Calculated band gap, ionisation energy and electron affinity of films that contain sulfur

This table covers 19 films that contain sulfur. For each of them it gives the band gap, ionisation energy and electron affinity. The values come from HSE06@PBE calculations run in GPAW. The geometries come from a prior relaxation with r2SCAN.

```json
[
  {"crystal": "Rb2S(111)", "crystal structure": "antifluorite", "film": "13.6 Å", "band gap (eV)": 2.65, "ionisation energy (eV)": 3.6, "electron affinity (eV)": 0.98},
  {"crystal": "KCSN(010)", "crystal structure": "Pbcm", "film": "16.4 Å", "band gap (eV)": 5.34, "ionisation energy (eV)": 6.6, "electron affinity (eV)": 1.29},
  {"crystal": "SrSO3(010)", "crystal structure": "P2_1/m", "film": "10.5 Å", "band gap (eV)": 5.42, "ionisation energy (eV)": 6.7, "electron affinity (eV)": 1.29},
  {"crystal": "BaNa2S2(11-20)", "crystal structure": "P-3m1", "film": "9.1 Å", "band gap (eV)": 3.36, "ionisation energy (eV)": 5.1, "electron affinity (eV)": 1.71},
  {"crystal": "Li2S(11-20)", "crystal structure": "P6_3/mmc", "film": "5.8 Å", "band gap (eV)": 3.95, "ionisation energy (eV)": 5.7, "electron affinity (eV)": 1.79},
  {"crystal": "BaS(11-20)", "crystal structure": "NiAs type", "film": "10.9 Å", "band gap (eV)": 2.79, "ionisation energy (eV)": 4.6, "electron affinity (eV)": 1.85},
  {"crystal": "NaYS2(11-20)", "crystal structure": "R-3m", "film": "8.0 Å", "band gap (eV)": 3.58, "ionisation energy (eV)": 5.7, "electron affinity (eV)": 2.10},
  {"crystal": "PbS(11-20)", "crystal structure": "P6_3mc", "film": "4.1 Å", "band gap (eV)": 2.42, "ionisation energy (eV)": 5.3, "electron affinity (eV)": 2.88},
  {"crystal": "HgPbS2(11-20)", "crystal structure": "R3m", "film": "4.1 Å", "band gap (eV)": 2.73, "ionisation energy (eV)": 5.7, "electron affinity (eV)": 3.02},
  {"crystal": "MgCdS2(11-20)", "crystal structure": "R3m", "film": "4.1 Å", "band gap (eV)": 3.78, "ionisation energy (eV)": 7.1, "electron affinity (eV)": 3.33},
  {"crystal": "Mg2SeS(100)", "crystal structure": "Pmmn", "film": "9.4 Å", "band gap (eV)": 2.08, "ionisation energy (eV)": 5.6, "electron affinity (eV)": 3.47},
  {"crystal": "Cd3Se2S(100)", "crystal structure": "I-4m2", "film": "4.3 Å", "band gap (eV)": 2.73, "ionisation energy (eV)": 6.3, "electron affinity (eV)": 3.59},
  {"crystal": "BaTeS2(100)", "crystal structure": "P-42_1m", "film": "7.2 Å", "band gap (eV)": 2.35, "ionisation energy (eV)": 6.0, "electron affinity (eV)": 3.66},
  {"crystal": "Cd5SeS4(100)", "crystal structure": "Imm2", "film": "6.2 Å", "band gap (eV)": 2.54, "ionisation energy (eV)": 6.5, "electron affinity (eV)": 3.92},
  {"crystal": "CdS(10-10)", "crystal structure": "wurtzite", "film": "14.3 Å", "band gap (eV)": 2.23, "ionisation energy (eV)": 6.6, "electron affinity (eV)": 4.37},
  {"crystal": "Lu2S3(0001)", "crystal structure": "R-3c", "film": "12.0 Å", "band gap (eV)": 3.42, "ionisation energy (eV)": 7.9, "electron affinity (eV)": 4.46},
  {"crystal": "SnS2(110)", "crystal structure": "I-42d", "film": "13.6 Å", "band gap (eV)": 2.62, "ionisation energy (eV)": 7.3, "electron affinity (eV)": 4.66},
  {"crystal": "ZrHfS4(100)", "crystal structure": "I-4m2", "film": "10.1 Å", "band gap (eV)": 2.00, "ionisation energy (eV)": 6.7, "electron affinity (eV)": 4.67},
  {"crystal": "ZrSeS(110)", "crystal structure": "Imma", "film": "10.7 Å", "band gap (eV)": 1.58, "ionisation energy (eV)": 6.3, "electron affinity (eV)": 4.70}
]
```

Crystals with a larger electron affinity mostly have a smaller band gap. Compare Lu2S3(0001) with PbS(11-20). Lu2S3(0001) has the larger electron affinity of the two, 4.46 eV against 2.88 eV. Its band gap is still larger, 3.42 eV against 2.42 eV. This pair is an exception. MgCdS2(11-20) and Rb2S(111) likewise contradict the tendency. Of the two, MgCdS2(11-20) has the larger electron affinity (3.33 eV versus 0.98 eV). The band gap of MgCdS2(11-20) (3.78 eV) is still larger than that of Rb2S(111) (2.65 eV). The band gap ranges from 1.58 eV for ZrSeS(110) to 5.42 eV for SrSO3(010). Split the table into the 4 crystals that contain selenium and the others. The mean band gap is 2.23 eV in the first group. It is 3.24 eV in the second.